**Work function, density of states near the Fermi level and mean nearest-neighbour distance of selected films that contain nitrogen**

We report the work function, density of states near the Fermi level and mean nearest-neighbour distance of 9 films that contain nitrogen. All values were obtained from PBE calculations performed with Quantum ESPRESSO 7.5.

| crystal | crystal structure | film | work function (eV) | DOS within 0.2 eV of the Fermi level (states/eV per atom) | mean nearest-neighbour distance (Å) |
|---|---|---|---|---|---|
| Zr2Ti3N5(100) | C2/m | 18.0 Å | 3.6 | 0.4 | 2.0949 |
| HfTi2N3(10-10) | P-3m1 | 5.4 Å | 4.1 | 0.5 | 1.9578 |
| B3AsN2(100) | C2/m | 16.2 Å | 4.8 | 0.1 | 1.5878 |
| Ta2WCN2(010) | Amm2 | 4.6 Å | 4.3 | 1.0 | 2.0056 |
| Zr2HfN3(001) | Immm | 19.4 Å | 3.0 | 0.4 | 2.2361 |
| TaN(10-10) | NiAs type | 5.1 Å | 4.4 | 0.5 | 2.1410 |
| ScHf4N5(001) | I4/m | 4.5 Å | 2.8 | 0.5 | 2.2066 |
| VMnN2(11-20) | R-3m | 5.8 Å | 4.3 | 0.7 | 1.9137 |
| B3PN2(010) | Cm | 5.3 Å | 5.6 | 0.1 | 1.4644 |

In general, the mean nearest-neighbour distance is smaller where the work function is larger, although the relation is not strict. A counterexample is given by TaN(10-10) and HfTi2N3(10-10). With a work function of 4.4 eV, TaN(10-10) exceeds HfTi2N3(10-10) (4.1 eV) in this respect, but its mean nearest-neighbour distance, 2.1410 Å, is larger than the 1.9578 Å found for HfTi2N3(10-10). The 3 crystals that contain hafnium have a mean work function of 3.3 eV, compared with 4.5 eV for the remaining entries.